Calculated volume per atom and formation energy of crystals that contain tungsten

We report here the volume per atom and formation energy of 7 crystals that contain tungsten, as calculated at the PBE+D3(BJ) level in VASP. The column for mean atomic mass requires no calculation, since it is fixed by the formula of each crystal.

| crystal | structure | volume per atom (Å³) | formation energy (eV/atom) | mean atomic mass (u) |
|---|---|---|---|---|
| W2Mo2Te7Se | Pm | 24.03 | -0.210 | 128 |
| ReW2MoSe8 | Pm | 20.25 | -0.443 | 107 |
| TiWTe2S2 | P-6m2 | 20.58 | -0.656 | 92 |
| TaW3Se6S2 | P3m1 | 19.56 | -0.692 | 106 |
| TaW2SnS8 | Pmm2 | 19.00 | -0.703 | 77 |
| ReW2MoS8 | Imm2 | 17.28 | -0.823 | 76 |
| ZrW3S8 | P-6m2 | 18.31 | -1.011 | 75 |

Values of the volume per atom range from 17.28 Å³ for ReW2MoS8 to 24.03 Å³ for W2Mo2Te7Se. A larger volume per atom is, on the whole, accompanied by a higher formation energy. The comparison of TiWTe2S2 with ReW2MoSe8 runs counter to this trend. Although TiWTe2S2 has the larger volume per atom of the two (20.58 Å³ against 20.25 Å³), its formation energy is lower (-0.656 eV/atom against -0.443 eV/atom).